**Substitution energy, distance to the site's neighbours and change in volume per atom for arsenic-doped crystals**

We start from a table of 11 arsenic-doped crystals. For each one it gives the substitution energy, distance to the site's neighbours and change in volume per atom, as calculated with r2SCAN in the unnamed code.

| crystal | crystal structure | defect | substitution energy (eV) | mean distance to neighbours (Å) | change in volume (%) |
|---|---|---|---|---|---|
| Bi | R-3m | As-doped, cell of 32 atoms | 0.127 | 3.24 | -1.07 |
| Bi3SbSe3 | P2_1/m | As-doped, cell of 28 atoms | 0.655 | 2.95 | 2.18 |
| WSi2 | P6_222 | As-doped, cell of 27 atoms | 2.014 | 2.66 | 1.20 |
| AlIn5Sb2P4 | P3m1 | As-doped, cell of 36 atoms | -0.651 | 2.60 | -1.27 |
| Cd3TeSe2 | P3m1 | As-doped, cell of 54 atoms | 1.997 | 2.57 | -0.15 |
| Ag2HgGeTe3S | Cm | As-doped, cell of 32 atoms | 1.120 | 2.49 | 0.26 |
| CdCu2GeSe4 | I-42m | As-doped, cell of 32 atoms | 1.033 | 2.42 | -0.14 |
| Zn3Hg2S5 | R3m | As-doped, cell of 30 atoms | 2.521 | 2.41 | 0.61 |
| RuWSi | P-62m | As-doped, cell of 27 atoms | 1.078 | 2.35 | 0.69 |
| TaC | rock salt | As-doped, cell of 54 atoms | 5.185 | 2.19 | 0.13 |
| In2O3 | R-3c | As-doped, cell of 30 atoms | 3.052 | 2.18 | -0.08 |

Looking down the substitution energy column, the largest value belongs to As-doped TaC (5.185 eV) and the smallest to As-doped AlIn5Sb2P4 (-0.651 eV). Crystals with a larger distance to the site's neighbours mostly have a lower substitution energy. Check As-doped WSi2 and As-doped CdCu2GeSe4 for yourself. As-doped WSi2 has the larger distance to the site's neighbours (2.66 Å, against 2.42 Å for As-doped CdCu2GeSe4), yet its substitution energy (2.014 eV) is higher than that of As-doped CdCu2GeSe4 (1.033 eV). An almost equal distance to the site's neighbours does not guarantee a similar substitution energy. As-doped AlIn5Sb2P4 and As-doped Cd3TeSe2 have distances to the site's neighbours of 2.60 Å and 2.57 Å, yet substitution energies of -0.651 eV and 1.997 eV. We consider neutral defects only, with energies given for atoms exchanged with the pure elements.